Computed density, mean nearest-neighbour distance and formation energy for a set of crystals of space group Amm2

The table lists the density, mean nearest-neighbour distance and formation energy of 15 crystals of space group Amm2, calculated with PET-OMAD-S in UPET.

| crystal | density (g/cm³) | mean nearest-neighbour distance (Å) | formation energy (eV/atom) |
|---|---|---|---|
| Sr2Zn5Pt5 | 11.5 | 2.645 | −0.6167 |
| NbWSi3Ge | 8.4 | 2.645 | −0.4156 |
| Zr2Ru3MoSi3 | 8.2 | 2.511 | −0.8008 |
| Hg4TeSe2S | 7.9 | 2.618 | −0.1606 |
| TaVSi4 | 7.0 | 2.496 | −0.4085 |
| HfTi2NbSi8 | 5.6 | 2.507 | −0.6344 |
| Na2NbAg4BiTe8 | 5.5 | 2.749 | −0.1189 |
| Ga5In3As8 | 5.4 | 2.492 | −0.2526 |
| Zn4Te2SeS | 5.4 | 2.445 | −0.5344 |
| Be7HgTe2Se6 | 5.3 | 2.267 | −0.5864 |
| Al2In2As3N | 5.0 | 2.264 | −0.2505 |
| CsPbBr3 | 4.9 | 3.103 | −1.4076 |
| Si3Ge2SnC2 | 4.7 | 2.080 | 0.3827 |
| CuPS2 | 4.3 | 2.339 | 0.0885 |
| Si5C3 | 3.0 | 1.844 | 0.4552 |

Of all entries, CsPbBr3 has the largest mean nearest-neighbour distance, at 3.103 Å, and Si5C3 the smallest, at 1.844 Å. Crystals with a higher density tend to have a larger mean nearest-neighbour distance as well. Against this tendency, the mean nearest-neighbour distance of TaVSi4 (2.496 Å) is smaller than that of CsPbBr3 (3.103 Å), even though the density of TaVSi4 (7.0 g/cm³) is higher than that of CsPbBr3 (4.9 g/cm³). Likewise, a higher density is obtained for Zr2Ru3MoSi3 than for Na2NbAg4BiTe8 (8.2 g/cm³ against 5.5 g/cm³), while the mean nearest-neighbour distance of Zr2Ru3MoSi3, at 2.511 Å, is smaller than the 2.749 Å computed for Na2NbAg4BiTe8.